### Effective electron mass and volume per atom for a set of crystals that contain zirconium

For 6 crystals that contain zirconium, the effective electron mass and volume per atom below were computed with PBEsol+U using the unnamed plane-wave code. Mean atomic mass comes from the formula, not from the calculations.

| crystal | structure | electron mass (mₑ) | mean atomic mass (u) | volume per atom (Å³) |
|---|---|---|---|---|
| ZrTi3O8 | C222 | 0.729 | 30 | 12.141 |
| BaCaZr2O6 | Fm-3m | 0.494 | 46 | 14.203 |
| KLaZr2O6 | P4/mmm | 0.571 | 46 | 13.897 |
| BaSrZrTiO6 | F-43m | 0.619 | 46 | 13.232 |
| Ba2ZrSnO6 | P4/mmm | 0.314 | 58 | 14.310 |
| ZrTiPb2O6 | Pmm2 | 0.315 | 65 | 13.607 |

The mean atomic mass mostly falls as the effective electron mass rises: a larger effective electron mass tends to come with a lower mean atomic mass. ZrTiPb2O6 goes against this: its effective electron mass is larger than that of Ba2ZrSnO6 (0.315 mₑ against 0.314 mₑ), yet its mean atomic mass is higher (65 u against 58 u). The largest effective electron mass belongs to ZrTi3O8 (0.729 mₑ), the smallest to Ba2ZrSnO6 (0.314 mₑ).